This table gives lattice parameter a, Poisson's ratio and longitudinal speed of sound for 6 crystals of space group Amm2 that contain platinum. None of these values are measured. They come from SevenNet-0 calculations carried out in SevenNet.

| crystal | a (Å) | Poisson's ratio | longitudinal speed of sound (km/s) |
|---|---|---|---|
| MnFeNi9Pt | 3.61 | 0.3637 | 5.2 |
| YFeNi2Pt2 | 4.09 | 0.3656 | 4.4 |
| YNbPt2 | 4.37 | 0.3932 | 3.8 |
| YTaPt2 | 4.36 | 0.4034 | 3.8 |
| YZrPt2 | 4.37 | 0.4151 | 3.6 |
| MnFe3CoNiPt2 | 3.64 | 0.2815 | 3.5 |

Crystals with a higher Poisson's ratio mostly have a larger lattice parameter a as well, though this is a tendency and not a strict rule. MnFeNi9Pt and MnFe3CoNiPt2 go against this trend. MnFeNi9Pt has the higher Poisson's ratio of the two (0.3637 against 0.2815), yet its lattice parameter a (3.61 Å) is smaller than that of MnFe3CoNiPt2 (3.64 Å). YZrPt2 has the highest Poisson's ratio in the table (0.4151), and MnFe3CoNiPt2 the lowest (0.2815). The mean Poisson's ratio is 0.3369 for the 3 crystals that contain iron and 0.4039 for all others.